Below are the effective electron mass and band gap of 13 crystals of space group Cm, all calculated with PBEsol using SIESTA.

| crystal | electron mass (mₑ) | band gap (eV) |
|---|---|---|
| Ga2In3As2P3 | 0.033 | 0.4 |
| Y3AlO6 | 0.440 | 3.7 |
| Sr2ZrHfO6 | 0.605 | 3.5 |
| Ti2SnPb3O9 | 1.222 | 2.3 |
| Al3Ga2Sb4As | 0.052 | 0.6 |
| Al2Ga3InN6 | 0.197 | 1.9 |
| AlIn2AsP2 | 0.078 | 0.9 |
| Sc2AlN3 | 0.555 | 1.2 |
| MgZrAl4N6 | 0.934 | 3.3 |
| Rb2IBrO6 | 0.386 | 1.9 |
| Li4Sn2SO5 | 0.446 | 1.9 |
| Zn3CdO4 | 0.090 | 0.4 |
| Sc3AlInN5 | 0.580 | 1.2 |

Where the effective electron mass is larger, the band gap is mostly larger too. Against this trend, Ti2SnPb3O9 has a band gap of 2.3 eV, which is smaller than the 3.7 eV of Y3AlO6, although its effective electron mass of 1.222 mₑ is larger than the 0.440 mₑ of Y3AlO6. I found a further exception in Sc2AlN3 and Al2Ga3InN6. The effective electron mass of Sc2AlN3 is larger (0.555 mₑ versus 0.197 mₑ for Al2Ga3InN6), but its band gap is smaller than that of Al2Ga3InN6 (1.2 eV versus 1.9 eV). For Y3AlO6 the band gap is 3.7 eV and for Li4Sn2SO5 it is 1.9 eV, a clear difference, even though their effective electron mass values, 0.440 mₑ and 0.446 mₑ, are nearly the same. Of the crystals in the table, Ti2SnPb3O9 has the largest effective electron mass, at 1.222 mₑ, and Ga2In3As2P3 has the smallest effective electron mass, at 0.033 mₑ.